# Computed minimum direct gap and ionisation energy for films with (001) faces that contain oxygen

I calculated the minimum direct gap and ionisation energy of 15 films with (001) faces that contain oxygen with PBE, using the unnamed plane-wave code, and collect the results in the table below.

| crystal | crystal structure | film | minimum direct gap (eV) | ionisation energy (eV) |
|---|---|---|---|---|
| MoPbO4(001) | I4_1/a | 9.2 Å | 2.8 | 7.149 |
| Mg4Zn3O7(001) | C2/m | 13.4 Å | 2.3 | 5.400 |
| SiGeO4(001) | P2_1 | 21.4 Å | 2.8 | 8.080 |
| HfTiO4(001) | P2/c | 7.7 Å | 2.4 | 6.107 |
| In2WO6(001) | P4_2/mnm | 14.5 Å | 1.3 | 4.786 |
| PbSeO3(001) | P2_1/m | 6.4 Å | 3.8 | 5.976 |
| Mg2ZnO3(001) | Immm | 13.6 Å | 1.4 | 4.386 |
| Al2O3(001) | C2/m | 16.5 Å | 2.8 | 6.545 |
| WPbO4(001) | I4_1/a | 12.3 Å | 3.4 | 7.323 |
| Si2SnO6(001) | – | 8 Å, Sn at the surface | 0.2 | 4.678 |
| TiO2(001) | Pnma | 9.0 Å | 2.7 | 6.564 |
| SiO2(001) | rutile | 8.1 Å | 2.4 | 6.808 |
| CO2(001) | P4_12_12 | 7.1 Å | 5.6 | 9.167 |
| Mg3Zn2O5(001) | Immm | 15.1 Å | 1.3 | 5.719 |
| RbBiO2(001) | C2/c | 12.6 Å | 2.1 | 4.324 |

As a rule, though not without exception, a crystal with a larger minimum direct gap also has a higher ionisation energy here. I find a departure from this tendency in PbSeO3(001) and SiO2(001). The minimum direct gap is 3.8 eV for PbSeO3(001) and 2.4 eV for SiO2(001), so it is larger for PbSeO3(001), yet the ionisation energy of PbSeO3(001), 5.976 eV, is lower than the 6.808 eV of SiO2(001).

A further exception is found for RbBiO2(001) and In2WO6(001): RbBiO2(001) has the larger minimum direct gap (2.1 eV against 1.3 eV), yet its ionisation energy of 4.324 eV is lower than the 4.786 eV of In2WO6(001). The ionisation energy ranges from 4.324 eV for RbBiO2(001) to 9.167 eV for CO2(001). Of the crystals in the table, 3 contain zinc. Their ionisation energy averages 5.168 eV, against 6.459 eV for all others.